### Point defects in crystals that contain copper: calculated change in volume per atom and distance to the site's neighbours

What follows is a table of 9 point defects in crystals that contain copper with their change in volume per atom and distance to the site's neighbours. None of the values is measured. All were calculated at the SevenNet-0 level using SevenNet.

\begin{tabular}{lrrrr}
\hline
crystal & crystal structure & defect & change in volume (\%) & mean distance to neighbours (Å) \\
\hline
LuInCu2 & Heusler & Al-doped, cell of 32 atoms & -1.20 & 2.7066 \\
CrCuS2 & R3m & 14.3\% Co, +3\% biaxial strain in the (0001) plane & -1.04 & 2.3947 \\
Al2CuAu & P2\_1/m & Pd-doped, cell of 32 atoms & -0.87 & 2.7612 \\
NiCu & WC type & 12.5\% Co & -0.53 & 2.4976 \\
CuAu2Sn3 & P-3m1 & 5.56\% Sb & 0.18 & 2.8145 \\
Al12CuRu & Amm2 & Ga-doped, cell of 56 atoms & 0.38 & 2.8910 \\
MnCu2SnS4 & I-42m & 12.5\% Mg & 2.18 & 2.4413 \\
LaCuO2 & R-3m & S-doped, cell of 32 atoms & 3.10 & 2.0496 \\
CoCu3 & Cmcm & 16.7\% Au & 7.37 & 2.6561 \\
\hline
\end{tabular}

Knowing the change in volume per atom of a crystal in this table tells us little about its distance to the site's neighbours. Of all the crystals listed, Ga-doped Al12CuRu has the largest distance to the site's neighbours (2.8910 Å) and S-doped LaCuO2 the smallest (2.0496 Å).